### Crystals that contain silicon: maximum zone-centre phonon frequency without LO shift, band gap and c-axis lattice thermal conductivity at 300 K

The following table collects the maximum zone-centre phonon frequency without LO shift, band gap and c-axis lattice thermal conductivity at 300 K for 6 crystals that contain silicon. Every entry comes from a calculation with r2SCAN in the unnamed plane-wave code.

| crystal | structure | max. phonon at Γ, no LO shift (cm⁻¹) | band gap (eV) | c-axis lattice thermal conductivity at 300 K (W/(m K)) |
|---|---|---|---|---|
| SiO2 | I-42d | 1130 | 6.56 | 12.66 |
| SiGe2Pb3 | P3m1 | 290 | 0.00 | 19.61 |
| SiGe | P-6m2 | 489 | 0.36 | 26.87 |
| SiGe2Sn3 | P3m1 | 339 | 0.00 | 35.30 |
| Si3Ge | R3m | 500 | 0.72 | 67.40 |
| SiGe2C3 | P3m1 | 848 | 1.75 | 155.34 |

There is a clear tendency here: where the maximum zone-centre phonon frequency without LO shift is higher, the band gap is usually larger too. The maximum zone-centre phonon frequency without LO shift ranges from 290 cm⁻¹ for SiGe2Pb3 up to 1130 cm⁻¹ for SiO2.